The values below are volume per atom and formation energy of 16 crystals of space group P4_2/mnm, computed with PBE as implemented in VASP 6.6.1. Values of mean atomic mass follow from each formula and are not outputs of the calculations. With PBE, volumes usually come out slightly too large and densities slightly too low.

| crystal | volume per atom (Å³) | formation energy (eV/atom) | mean atomic mass (u) |
|---|---|---|---|
| CoPb3Sb | 25.89 | 0.09 | 160.46 |
| Nb2NiSe6 | 22.33 | −0.48 | 79.81 |
| Pr2VB2 | 19.58 | 0.09 | 70.88 |
| Sm2CrB2 | 17.66 | 0.04 | 74.87 |
| Hf2Ni2Sn | 16.87 | −0.58 | 118.62 |
| ScNi4Sb2 | 15.53 | −0.37 | 74.75 |
| Nb4Mn5Mo6 | 14.88 | 0.03 | 81.47 |
| DyNi4As2 | 14.11 | −0.63 | 78.16 |
| DyMn4Si2 | 13.51 | −0.39 | 62.63 |
| ZrNi4As2 | 13.43 | −0.55 | 67.98 |
| HfNi4Ge2 | 13.34 | −0.44 | 79.79 |
| ZrCr4P2 | 12.93 | −0.62 | 51.59 |
| HoMn4P2 | 12.88 | −0.70 | 63.80 |
| YFe4P2 | 12.70 | −0.70 | 53.46 |
| DyCo4P2 | 12.60 | −0.76 | 65.74 |
| HfCo4P2 | 11.88 | −0.73 | 68.02 |

Crystals with a higher formation energy mostly have a larger volume per atom as well, though not without exception. Nb4Mn5Mo6 has a higher formation energy than Nb2NiSe6 (0.03 eV/atom against −0.48 eV/atom), yet its volume per atom is smaller: 14.88 Å³ against 22.33 Å³. Another counterexample is found in DyMn4Si2 and Hf2Ni2Sn. With −0.39 eV/atom, DyMn4Si2 has a higher formation energy than Hf2Ni2Sn with −0.58 eV/atom, while its volume per atom (13.51 Å³) is smaller than that of Hf2Ni2Sn (16.87 Å³). A mean volume per atom of 12.60 Å³ holds for the 5 crystals that contain phosphorus, and a mean of 17.01 Å³ for all others.